# Calculated density of states near the Fermi level and work function of films that contain aluminium

The density of states near the Fermi level and work function shown here for 6 films that contain aluminium were not measured but calculated, with revPBE as implemented in Quantum ESPRESSO. The atomic positions and cell shapes were taken from an earlier relaxation with PBE.

```
crystal       crystal structure                    film  DOS within 0.2 eV of the Fermi level (states/eV per atom)  work function (eV)
AlNi(110)             CsCl type                  10.2 Å                                                       0.50               4.667
TiAl4(001)                 Immm                  21.1 Å                                                       0.77               4.585
AlCoNi(110)        half-Heusler                   9.7 Å                                                       1.36               4.431
Al6Co(100)                    –  9 Å, Al at the surface                                                       0.47               4.053
Y2AlSi2(100)               Immm                  12.2 Å                                                       0.60               3.475
BaAl4(100)                    –  9 Å, Al at the surface                                                       0.50               3.392
```

Among these crystals, BaAl4(100) had the smallest work function (3.392 eV) and AlNi(110) the largest (4.667 eV). Within this set of crystals, the density of states near the Fermi level and the work function showed no clear connection.